## The maximum atomic spin moment and maximum gap near the Fermi level of point defects in crystals that contain aluminium from calculation

The table lists the maximum atomic spin moment and maximum gap near the Fermi level of 17 point defects in crystals that contain aluminium, calculated with HSE06 in VASP 6.6.1. Geometries come from a separate, earlier relaxation with PBEsol.

```
crystal,crystal structure,defect,max. spin moment of an atom (μB),max. gap near the Fermi level (eV)
LiAlO2,R-3m,"Al vacancy, cell of 51 atoms",0.39,6.9
MgAl2H8,–,"Pb-doped, sheet, cell of 44 atoms",0.15,3.4
Al3GaO6,R3,16.7% Sn,0.39,2.8
GaAl3N4,P-43m,"N vacancy, cell of 31 atoms",0.20,2.7
AlBN2,C222,"C-doped, +3% biaxial strain in the (110) plane, cell of 32 atoms",0.23,2.4
Al2InAsP2,P3m1,"Si-doped, cell of 54 atoms",0.09,1.8
AlInCdO4,Cm,"Cd vacancy, −1.6% biaxial strain in the (11-20) plane, cell of 27 atoms",0.50,1.8
GaAlP2,P3m1,"Si-doped, cell of 36 atoms",0.11,1.6
AlInS3,R3c,"Ti-doped, cell of 30 atoms",0.75,1.6
Al4AsP3,I-42m,"Ge-doped, −0.5% biaxial strain in the (001) plane, cell of 32 atoms",0.27,1.1
AlP,wurtzite,"Pb-doped, cell of 36 atoms",0.13,1.1
AlGa4InP6,Cm,"Ga-on-P antisite (site 2 of 6), cell of 24 atoms",0.00,0.9
Al4Ga3As6P,R3m,"As-on-Al antisite (site 1 of 4), cell of 42 atoms",0.00,0.7
Al2Ga3Sb5,R3m,"Sb-on-Ga antisite (site 1 of 3), cell of 30 atoms",0.00,0.6
Al7Sb3As2P2,R3m,"Se-doped, cell of 42 atoms",0.03,0.6
AlCuMo2O8,P2,"O vacancy (site 2 of 4), cell of 23 atoms",1.45,0.5
AlInCu2O4,P-6m2,12.5% N,0.42,0.4
```

Knowing the maximum gap near the Fermi level of a crystal in this set says little about its maximum atomic spin moment. The smallest maximum gap near the Fermi level, 0.4 eV, belongs to AlInCu2O4 with 12.5% N, and the largest, 6.9 eV, to the Al vacancy in LiAlO2.